This table collects 7 crystals that contain zirconium together with their band gaps. The values come from calculations with TASK, run in GPAW 26.7.0. A different method, LDA, was used earlier to relax the crystal structures. You do not need a calculation for the mean atomic mass: it comes straight from the formula.

```
crystal,band gap (eV),mean atomic mass (u)
ZrHf2TiSe8 (P-42m),0.8,94.0
ZrHf2TiS8 (P-42m),1.2,62.7
ZrHf2Ge3O9 (P4/mmm),2.3,54.0
ZrSnO4 (Cmmm),3.8,45.7
ZrHf2TiO8 (P-42m),4.3,52.0
Sr3ZrHf2O9 (P4/mmm),4.9,57.0
ZrO2 (I4_1/amd),5.2,41.1
```

There is a tendency here: a larger band gap usually goes along with a lower mean atomic mass. Here is one case that does not fit: the band gap is 4.9 eV for Sr3ZrHf2O9 and 3.8 eV for ZrSnO4, while the mean atomic mass is 57.0 u for Sr3ZrHf2O9 and 45.7 u for ZrSnO4, so Sr3ZrHf2O9 has the higher mean atomic mass of the two. In the series ZrHf2TiO8 4.3 eV, ZrHf2TiS8 1.2 eV, ZrHf2TiSe8 0.8 eV, one element moves down its group step by step, and the band gap decreases with each step.